**Crystals that contain oxygen and their calculated formation energy, effective electron mass, mean nearest-neighbour distance and minimum direct gap**

For 12 crystals that contain oxygen, the formation energy, effective electron mass, mean nearest-neighbour distance and minimum direct gap given below were obtained from SCAN calculations performed with VASP 6.6.1.

| crystal | structure | formation energy (eV/atom) | electron mass (mₑ) | mean nearest-neighbour distance (Å) | minimum direct gap (eV) |
|---|---|---|---|---|---|
| BaHf2PbO6 | Pmm2 | -3.31 | 0.931 | 2.1704 | 4.174 |
| BaTiO3 | cubic perovskite | -3.44 | 0.636 | 2.1681 | 2.236 |
| KScZr2O6 | Pmm2 | -3.38 | 2.587 | 2.0955 | 3.874 |
| HfSnO3 | P4mm | -2.74 | 0.327 | 2.0789 | 2.439 |
| TiPbBi2O6 | Pmm2 | -1.75 | 0.567 | 2.0707 | 1.771 |
| HfO2 | Pca2_1 | -3.90 | 1.972 | 2.0402 | 5.136 |
| SnO2 | P4_2/nmc | -1.76 | 0.177 | 2.0220 | 1.728 |
| BaHfSb2O8 | P-3m1 | -2.27 | 0.432 | 1.9630 | 3.061 |
| Cu2PbO2 | C2/c | -0.83 | 0.407 | 1.9303 | 0.910 |
| Li2PbO2 | C2/c | -1.61 | 0.638 | 1.9085 | 2.826 |
| AlGaO3 | I4/mcm | -2.28 | 0.208 | 1.8757 | 1.042 |
| BaHfN2O8 | P-3m1 | -1.44 | 0.732 | 1.5423 | 3.702 |

The mean nearest-neighbour distance is largest for BaHf2PbO6 (2.1704 Å) and smallest for BaHfN2O8 (1.5423 Å). In general, a larger mean nearest-neighbour distance is accompanied by a lower formation energy. Not all crystals follow this pattern. The mean nearest-neighbour distance is larger for BaHf2PbO6 (2.1704 Å) than for HfO2 (2.0402 Å), whereas the formation energy of BaHf2PbO6 (-3.31 eV/atom) is higher than that of HfO2 (-3.90 eV/atom). Another departure concerns TiPbBi2O6, whose mean nearest-neighbour distance of 2.0707 Å exceeds the 1.8757 Å of AlGaO3, while its formation energy of -1.75 eV/atom is higher than the -2.28 eV/atom obtained for AlGaO3. For KScZr2O6 and TiPbBi2O6, the mean nearest-neighbour distance is almost equal (2.0955 Å and 2.0707 Å), but the formation energy is -3.38 eV/atom and -1.75 eV/atom, respectively.